### Results for films that contain iron: maximum atomic spin moment and mean nearest-neighbour distance

We calculated the maximum atomic spin moment and mean nearest-neighbour distance of 8 films that contain iron with r2SCAN, using VASP 6.6.1. The results are collected in the table.

\begin{tabular}{lrrrr}
\hline
crystal & crystal structure & film & max. spin moment of an atom (μB) & mean nearest-neighbour distance (Å) \\
\hline
Al3Fe2(001) & I4/mmm & 7.1 Å & 0.06 & 2.405 \\
FeSi(001) & P2\_13 & 6.6 Å & 2.56 & 2.305 \\
GaFe(110) & CsCl type & 8.1 Å & 2.88 & 2.604 \\
FeCo3(111) & Cu3Au type & 8.0 Å & 2.99 & 2.468 \\
FePdTe2(11-20) & P-3m1 & 8.0 Å & 3.29 & 2.657 \\
RbFeCl3(10-10) & P6\_3/mmc & 12.2 Å & 3.59 & 2.644 \\
LiFeO2(001) & I4\_1/amd & 4.1 Å & 3.95 & 2.018 \\
TaFeO4(001) & P2\_1/c & 5.1 Å & 4.07 & 1.877 \\
\hline
\end{tabular}

Sorting the crystals by mean nearest-neighbour distance does not bring the maximum atomic spin moment into any recognisable order.